**Comparing net spin moment per atom, degree of spin polarisation near the Fermi level and density of states near the Fermi level in crystals of space group C2/m**

The table below collects the net spin moment per atom, degree of spin polarisation near the Fermi level and density of states near the Fermi level for 9 crystals of space group C2/m, computed with optB86b-vdW in VASP. Just so it's clear where the structures come from, they had been relaxed with PBEsol beforehand, not with the method used for these values. One column doesn't come from the calculations at all. The mean atomic mass follows directly from each formula.

```
crystal    mean atomic mass (u)  net moment per atom (μB)  degree of spin polarisation (%)  DOS within 0.2 eV of the Fermi level (states/eV per atom)
Mn2Fe2Co                  56.10                     1.585                               13                                                      1.423
Nb3CrN4                   48.34                     0.296                               20                                                      0.513
ZrVCo4Si4                 49.02                     0.044                                6                                                      0.588
Hf3CrN4                   80.44                     0.097                               56                                                      0.246
FePd                      81.13                     1.582                               60                                                      0.670
Ti3CrN4                   31.45                     0.129                               32                                                      0.361
Mn3Ga2Fe3                 58.97                     1.237                                2                                                      0.930
FeNi                      57.27                     1.560                               55                                                      0.940
Co4Pd3                    79.28                     1.134                               70                                                      0.952
```

Most of the time, the crystal with the larger net spin moment per atom is also the one with the higher density of states near the Fermi level. Not every pair fits. With 1.582 μB, FePd has a larger net spin moment per atom than Co4Pd3 (1.134 μB), and still its density of states near the Fermi level of 0.670 states/eV per atom is lower than that of Co4Pd3, 0.952 states/eV per atom. On average, the 4 crystals that contain iron come to a net spin moment per atom of 1.491 μB, while the remaining crystals average 0.340 μB. In net spin moment per atom, Mn2Fe2Co and FePd are almost level, 1.585 μB against 1.582 μB. In density of states near the Fermi level they are clearly apart, 1.423 states/eV per atom against 0.670 states/eV per atom.